# Crystals of space group Pmm2 and their calculated Poisson's ratio, shear modulus, volume per atom and Debye temperature

Collected here are the Poisson's ratio, shear modulus, volume per atom and Debye temperature of 14 crystals of space group Pmm2. None of the values is taken from experiment, since each was obtained in a PET-OMat-S calculation with UPET.

| crystal | Poisson's ratio | shear modulus (GPa) | volume per atom (Å³) | elastic Debye temperature (K) |
|---|---|---|---|---|
| MgMnTeSe | 0.3624 | 12.41 | 29.5 | 191 |
| Zn3Ga2Ag3 | 0.3695 | 20.39 | 16.6 | 207 |
| InNiCuSn | 0.3748 | 21.55 | 17.8 | 207 |
| AlGaIn2Sb2As2 | 0.2688 | 25.83 | 29.8 | 242 |
| Si2SnC | 0.3606 | 27.72 | 17.9 | 324 |
| Ni2Cu3AgSn2 | 0.3772 | 31.01 | 14.7 | 251 |
| Al4As3P | 0.2570 | 41.06 | 22.8 | 411 |
| Cu2AgIr | 0.3498 | 50.30 | 14.2 | 278 |
| Nb3AlCuMo3 | 0.3506 | 57.99 | 16.2 | 347 |
| HfNbW2Si4 | 0.3423 | 60.20 | 16.1 | 330 |
| MnFe2Ni5Pd4 | 0.2692 | 74.77 | 12.8 | 396 |
| MnFeCoNi | 0.1647 | 103.92 | 10.7 | 509 |
| Nb3MoN4 | 0.2735 | 175.36 | 10.9 | 689 |
| NbMoN2 | 0.2731 | 182.14 | 10.6 | 699 |

The Poisson's ratio and the Debye temperature broadly move in opposite directions, so that crystals whose Poisson's ratio is higher usually have a lower Debye temperature. An exception to the trend appears when Nb3AlCuMo3 is compared with AlGaIn2Sb2As2. The Poisson's ratio of Nb3AlCuMo3, 0.3506, is higher than that of AlGaIn2Sb2As2, 0.2688, and still its Debye temperature is higher, 347 K against 242 K. Averaged over the 3 crystals that contain tin, the Poisson's ratio comes to 0.3709, compared with 0.2983 for the others. With Poisson's ratio values of 0.2688 and 0.2735, AlGaIn2Sb2As2 and Nb3MoN4 are nearly equal in this respect, while their Debye temperature values, 242 K and 689 K, are clearly apart. The Poisson's ratio spans a range from 0.1647 for MnFeCoNi up to 0.3772 for Ni2Cu3AgSn2. Calculations of this kind do not show whether all of these crystals can actually be made, and some of them exist only on paper.